**Calculated formation energy, minimum optical phonon frequency and Debye temperature for crystals of space group Immm**

For 10 crystals of space group Immm, the formation energy, minimum optical phonon frequency and Debye temperature given here come from PBEsol calculations run in Quantum ESPRESSO.

| crystal | formation energy (eV/atom) | min. optical phonon at Γ (cm⁻¹) | elastic Debye temperature (K) |
|---|---|---|---|
| TiNb2C3 | −0.770 | 192.52 | 828.6 |
| CoW2B2 | −0.515 | 172.09 | 600.4 |
| Sc2AlN3 | −1.783 | 134.83 | 924.7 |
| Cu2Pt | −0.113 | 133.17 | 303.1 |
| ScIn2N3 | −0.567 | 130.27 | 549.5 |
| VPt2 | −0.576 | 110.63 | 383.3 |
| Ca5Se4S | −2.078 | 78.62 | 354.0 |
| Cd2HgF6 | −1.910 | 75.68 | 264.1 |
| Hf2SeN2 | −1.745 | 46.41 | 339.7 |
| Hf2TeN2 | −1.537 | 23.47 | 307.7 |

The minimum optical phonon frequency ranges from 23.47 cm⁻¹ for Hf2TeN2 to 192.52 cm⁻¹ for TiNb2C3. A higher minimum optical phonon frequency generally goes with a higher Debye temperature across these crystals.

Compare Cu2Pt with Ca5Se4S: the minimum optical phonon frequency is 133.17 cm⁻¹ against 78.62 cm⁻¹, while the Debye temperature is 303.1 K against 354.0 K, so the Debye temperature of Cu2Pt is lower despite its higher minimum optical phonon frequency. Cd2HgF6 and Hf2TeN2 likewise break the trend. The minimum optical phonon frequency of Cd2HgF6 is higher, at 75.68 cm⁻¹ compared with 23.47 cm⁻¹, whereas its Debye temperature is lower: 264.1 K against 307.7 K for Hf2TeN2.